The following table lists 17 point defects in crystals that contain tin together with their gap between filled and empty levels, maximum shift of a host atom and outward shift of the neighbours, values that were obtained from PBEsol calculations carried out in VASP.

```
crystal        crystal structure                                                   defect  gap between filled and empty levels (eV)  max. shift of a host atom (Å)  mean outward shift of neighbours (Å)
Sr2SnS4                     Ama2               Sr vacancy (7-fold site), cell of 27 atoms                                      1.57                          1.515                                  0.02
TiSnPb2O6                   Amm2                O vacancy (site 5 of 5), cell of 29 atoms                                      1.98                          0.654                                 −0.34
Sn2Sb2Te5                     Cm               Sb vacancy (site 2 of 2), cell of 35 atoms                                      0.00                          0.507                                  0.05
Hf4Si2GeSnO16              P-4m2                O vacancy (site 2 of 4), cell of 23 atoms                                      2.18                          0.494                                 −0.44
Rb2SnCl6                   Fm-3m                      Cl-on-Sn antisite, cell of 36 atoms                                      0.49                          0.318                                  0.00
GeSn4Te4Se                    Cm        Ge-on-Te antisite (site 3 of 4), cell of 30 atoms                                      0.00                          0.298                                 −0.25
SiGe3Sn2N8                    Cm                N vacancy (site 5 of 6), cell of 27 atoms                                      0.00                          0.294                                 −0.01
ZrSi3GeSnN8                  R3m      N vacancy (next to 3 Si and 1 Sn), cell of 27 atoms                                      0.00                          0.227                                  0.05
Si4SnC5                       Cm                C vacancy (site 3 of 5), cell of 29 atoms                                      0.39                          0.195                                 −0.05
Zn2GeSnO6                     R3               Zn vacancy (site 2 of 2), cell of 39 atoms                                      0.03                          0.192                                  0.11
HfSn3O8                     Pmmm                O vacancy (site 1 of 4), cell of 23 atoms                                      0.84                          0.186                                 −0.02
SiGe2SnO8                   Cmm2        Sn-on-Ge antisite (site 2 of 2), cell of 24 atoms                                      1.98                          0.126                                  0.10
SnO2                    P4_2/mnm                              O vacancy, cell of 23 atoms                                      1.06                          0.077                                 −0.06
SnPb3Te4                   Pm-3m                      Pb-on-Sn antisite, cell of 32 atoms                                      0.10                          0.038                                  0.04
Sn3Se2S4                       –  Se-on-S antisite (site 3 of 4), sheet, cell of 27 atoms                                      0.96                          0.024                                  0.01
TiNiSn              half-Heusler                             Sn vacancy, cell of 23 atoms                                      0.00                          0.019                                 −0.01
HfSnO4                      Cmmm                      Hf-on-Sn antisite, cell of 24 atoms                                      2.50                          0.007                                  0.00
```

No clear relation between the gap between filled and empty levels and the outward shift of the neighbours emerges from these results. Of all the crystals listed, the Zn vacancy in Zn2GeSnO6 shows the largest outward shift of the neighbours (0.11 Å), while the smallest outward shift of the neighbours belongs to the O vacancy in Hf4Si2GeSnO16 (−0.44 Å).